Comparing antimony-doped crystals by distance to the site's neighbours and maximum gap near the Fermi level

Here are 16 antimony-doped crystals, each with its distance to the site's neighbours and maximum gap near the Fermi level as calculated using r2SCAN+D3(BJ)-ATM in the unnamed code.

| crystal | crystal structure | defect | mean distance to neighbours (Å) | max. gap near the Fermi level (eV) |
|---|---|---|---|---|
| Bi2SiO5 | Cmc2_1 | Sb-doped, cell of 32 atoms | 1.959 | 1.8 |
| InCuTe2 | I-42d | Sb-doped, cell of 32 atoms | 2.641 | 0.4 |
| In2Si2O7 | Fd-3m | Sb-doped, cell of 44 atoms | 1.960 | 2.3 |
| GaS | R-3m | Sb-doped, cell of 52 atoms | 2.558 | 1.7 |
| Hf3TiO8 | P-43m | Sb-doped, cell of 48 atoms | 2.015 | 3.0 |
| BP | wurtzite | Sb-doped, cell of 72 atoms | 2.154 | 1.1 |
| MoS2 | – | Sb-doped, sheet, cell of 36 atoms | 2.549 | 0.9 |
| HfS2 | CdI2 type | Sb-doped, cell of 27 atoms | 2.586 | 0.9 |
| KZn2BBr2O3 | R32 | Sb-doped, cell of 63 atoms | 2.223 | 2.6 |
| LiTaO3 | R3c | Sb-doped, cell of 70 atoms | 1.982 | 4.4 |
| CuPN2 | I-42d | Sb-doped, cell of 40 atoms | 1.959 | 1.4 |
| Ba2ZrSnO6 | Fm-3m | Sb-doped, cell of 40 atoms | 2.108 | 2.6 |
| ZnCdTe2 | R3m | Sb-doped, cell of 28 atoms | 2.983 | 1.2 |
| K2PtCl4 | P4/mmm | Sb-doped, cell of 28 atoms | 2.650 | 1.2 |
| Sr2ZnBiP | P2_1/m | Sb-doped, cell of 30 atoms | 2.653 | 0.6 |
| Sn2O3 | – | Sb-doped, sheet, cell of 30 atoms | 2.130 | 1.3 |

Where the distance to the site's neighbours is larger, the maximum gap near the Fermi level is usually smaller. The comparison of Sb-doped KZn2BBr2O3 with Sb-doped CuPN2 goes against the trend. With 2.223 Å to 1.959 Å, Sb-doped KZn2BBr2O3 has the larger distance to the site's neighbours, but with 2.6 eV to 1.4 eV, its maximum gap near the Fermi level is the larger of the two.

Another pair that goes against the trend is Sb-doped Hf3TiO8 and Sb-doped Bi2SiO5. Although Sb-doped Hf3TiO8 has a larger distance to the site's neighbours (2.015 Å, against 1.959 Å for Sb-doped Bi2SiO5), its maximum gap near the Fermi level is larger: 3.0 eV as opposed to 1.8 eV. If the table is split in two, the 7 crystals that contain oxygen average 2.054 Å in distance to the site's neighbours, while the remaining ones average 2.526 Å. A similar distance to the site's neighbours need not mean a similar maximum gap near the Fermi level. Sb-doped In2Si2O7 and Sb-doped LiTaO3 are all but level on distance to the site's neighbours, at 1.960 Å and 1.982 Å, but their maximum gap near the Fermi level comes to 2.3 eV and 4.4 eV respectively.